**Calculated maximum shift of a host atom, outward shift of the neighbours, gap between filled and empty levels and defect formation energy of point defects in crystals that contain mercury**

Calculations with PBEsol in the unnamed plane-wave code supplied the maximum shift of a host atom, outward shift of the neighbours, gap between filled and empty levels and defect formation energy shown below for 8 point defects in crystals that contain mercury.

| crystal | crystal structure | defect | max. shift of a host atom (Å) | mean outward shift of neighbours (Å) | gap between filled and empty levels (eV) | defect formation energy (eV) |
|---|---|---|---|---|---|---|
| CuAgHgGeTe4 | I-4 | Ge-on-Ag antisite, cell of 32 atoms | 0.442 | 0.1 | 0.000 | 1.22 |
| Cu2HgGeS4 | I-42m | Hg vacancy, +1.5% biaxial strain in the (001) plane, cell of 31 atoms | 0.183 | −0.2 | 0.000 | 1.17 |
| ZnHgSeS | R3m | Hg vacancy (site 2 of 4), cell of 47 atoms | 0.441 | −0.4 | 0.000 | 1.41 |
| HgZnTe2 | P6_3mc | Hg-on-Zn antisite, cell of 32 atoms | 0.162 | 0.1 | 0.000 | 0.48 |
| Cd4HgTe4Se | Imm2 | Hg-on-Cd antisite (next to 4 Te), cell of 30 atoms | 0.018 | 0.0 | 0.094 | 0.49 |
| Zn3Hg2S5 | R3m | Hg-on-Zn antisite (site 3 of 3), cell of 30 atoms | 0.176 | 0.2 | 0.252 | 1.24 |
| Ag2HgSiTe2Se2 | C2 | Se-on-Si antisite, cell of 32 atoms | 0.457 | 0.2 | 0.271 | 1.81 |
| Cd5HgS6 | P3m1 | S vacancy (site 1 of 6), cell of 35 atoms | 0.686 | −0.4 | 0.783 | 2.77 |

The Ge-on-Ag antisite in CuAgHgGeTe4 and the Hg vacancy in ZnHgSeS have almost the same maximum shift of a host atom (0.442 Å and 0.441 Å), but their outward shifts of the neighbours differ clearly: 0.1 Å against −0.4 Å. Across the table, the outward shift of the neighbours does not follow the maximum shift of a host atom in any evident way. Averaged over the 4 crystals that contain sulfur, the outward shift of the neighbours is −0.2 Å. The remaining crystals average 0.1 Å. All defects are taken as neutral, with energies referred to exchange of atoms with the pure elements.